For 15 crystals that contain gallium, the table gives the formation energy and mean nearest-neighbour distance as obtained from PBE calculations carried out with VASP 6.6.1. The mean atomic mass in the table is not a result of the calculations but follows directly from the chemical formula.

```
crystal            formation energy (eV/atom)  mean atomic mass (u)  mean nearest-neighbour distance (Å)
GaInO3 (R3m)                            -1.22                    47                               1.9589
ScTa2GaO8 (Imm2)                        -2.78                    50                               1.9874
YGaO3 (P6_3/mmc)                        -2.73                    41                               2.0112
Al2GaB3P6 (Cm)                          -0.20                    28                               2.0865
Sc3Al4GaN8 (R-3m)                       -1.26                    27                               2.1026
Al3Ga3P5N (Cm)                          -0.45                    38                               2.2333
AlGaIn4As2P4 (Cm)                       -0.30                    69                               2.4834
GaSbSe3 (Cc)                            -0.37                    86                               2.4886
AlGaIn4As3P3 (Cm)                       -0.29                    73                               2.5052
Ga2FeCo (Pmc2_1)                        -0.10                    64                               2.5103
GaMo6As (Pm-3)                          -0.11                    90                               2.5532
AlGa3Ir4 (Im-3m)                        -0.50                   126                               2.6394
Ga3In3Sb5As (Cm)                        -0.16                   103                               2.6758
LaGaSe3 (Imma)                          -1.10                    89                               2.6919
GaAuTe2 (R3m)                           -0.19                   130                               2.6970
```

There is a general tendency in the table for the mean nearest-neighbour distance to be larger when the mean atomic mass is higher. An exception is found in GaInO3 and Sc3Al4GaN8, where the crystal with the higher mean atomic mass, GaInO3 (47 u against 27 u), has the smaller mean nearest-neighbour distance, 1.9589 Å against 2.1026 Å. Another case of this kind is ScTa2GaO8 compared with Al3Ga3P5N. Although the mean atomic mass of ScTa2GaO8 (50 u) is higher than that of Al3Ga3P5N (38 u), the mean nearest-neighbour distance of ScTa2GaO8 (1.9874 Å) is smaller than that of Al3Ga3P5N (2.2333 Å). The largest mean nearest-neighbour distance in the table belongs to GaAuTe2 (2.6970 Å), the smallest to GaInO3 (1.9589 Å).